# Calculated outward shift of the neighbours and maximum shift of a host atom of point defects in crystals that contain gallium

Unnamed-code calculations with r2SCAN supplied the outward shift of the neighbours and maximum shift of a host atom of the 10 point defects in crystals that contain gallium tabulated below.

| crystal | crystal structure | defect | mean outward shift of neighbours (Å) | max. shift of a host atom (Å) |
|---|---|---|---|---|
| Ga6SbAsP4 | C222 | As-on-P antisite (site 2 of 2), cell of 48 atoms | 0.1 | 0.071 |
| GaInSb2 | R3m | In-on-Ga antisite (site 1 of 2), cell of 32 atoms | 0.1 | 0.114 |
| Li3AlGa2O6 | Cm | O vacancy (site 2 of 4), cell of 35 atoms | 0.1 | 0.358 |
| Ba2NbGaO6 | P4/mmm | O vacancy (next to 2 Ga), cell of 29 atoms | 0.1 | 0.150 |
| Sc2AlGaN4 | I-4 | Al vacancy, cell of 31 atoms | 0.5 | 0.484 |
| Mg2Al3GaO8 | Cm | Al vacancy (4-fold site), cell of 55 atoms | 0.3 | 0.315 |
| Ga6Sb3As2P | Cm | Ga vacancy (site 6 of 6), cell of 23 atoms | -0.2 | 0.510 |
| GaAlAs2 | P3m1 | Al vacancy (site 2 of 3), cell of 47 atoms | 0.0 | 0.064 |
| Ga2In2AsN3 | R3m | N vacancy (next to 1 Ga and 3 In), cell of 31 atoms | -0.1 | 0.099 |
| AlGaInSb3 | Cm | Ga-on-In antisite, cell of 36 atoms | -0.1 | 0.142 |

Sorting the table by maximum shift of a host atom does not bring the outward shifts of the neighbours into any clear order.